Crystals that contain sulfur compared by minimum direct gap, density, formation energy and mean nearest-neighbour distance

Each row of the table belongs to one of 14 crystals that contain sulfur and gives minimum direct gap, density, formation energy and mean nearest-neighbour distance, calculated with PBEsol+D3 in GPAW.

| crystal | structure | minimum direct gap (eV) | density (g/cm³) | formation energy (eV/atom) | mean nearest-neighbour distance (Å) |
|---|---|---|---|---|---|
| GaIn5Se5S | P3m1 | 0.28 | 5.569 | -0.52 | 2.578 |
| In4Se3S | P3m1 | 0.47 | 5.537 | -0.52 | 2.596 |
| In2SeS | R3m | 0.50 | 5.383 | -0.55 | 2.567 |
| Ga4Se3S | P3m1 | 0.94 | 4.919 | -0.60 | 2.421 |
| Ga2CdS4 | spinel | 1.75 | 4.626 | -0.74 | 2.452 |
| GaInS2 | R3m | 0.91 | 4.542 | -0.65 | 2.424 |
| GaInS2 | P-3m1 | 1.00 | 4.487 | -0.65 | 2.425 |
| Al2CdS4 | spinel | 2.50 | 3.717 | -1.12 | 2.417 |
| MgZn2S3 | P3m1 | 2.33 | 3.514 | -1.07 | 2.320 |
| LiGaS2 | R3m | 1.55 | 3.372 | -1.01 | 2.377 |
| Al4Se3S | P3m1 | 2.15 | 3.357 | -0.72 | 2.409 |
| Al2SeS | R3m | 2.34 | 3.051 | -0.78 | 2.375 |
| Al2SeS | P-3m1 | 2.22 | 3.046 | -0.78 | 2.374 |
| LiS2ClO2 | Imm2 | 2.15 | 1.941 | 0.09 | 1.755 |

Of the crystals in the table, GaIn5Se5S has the highest density, 5.569 g/cm³, and LiS2ClO2 the lowest density, 1.941 g/cm³. As a rule, a larger mean nearest-neighbour distance goes with a higher density in this table.

GaInS2 (P-3m1) runs against this: its mean nearest-neighbour distance is larger than that of Ga4Se3S (2.425 Å against 2.421 Å), yet its density, 4.487 g/cm³, is lower than the 4.919 g/cm³ of Ga4Se3S. Comparing Al4Se3S with MgZn2S3 gives a further exception: the mean nearest-neighbour distance is larger for Al4Se3S (2.409 Å) than for MgZn2S3 (2.320 Å), but the density is lower for Al4Se3S (3.357 g/cm³) than for MgZn2S3 (3.514 g/cm³). In the series Al4Se3S 3.357 g/cm³, Ga4Se3S 4.919 g/cm³, In4Se3S 5.537 g/cm³, one element is replaced by the next one down its group each time, and the density increases at each step.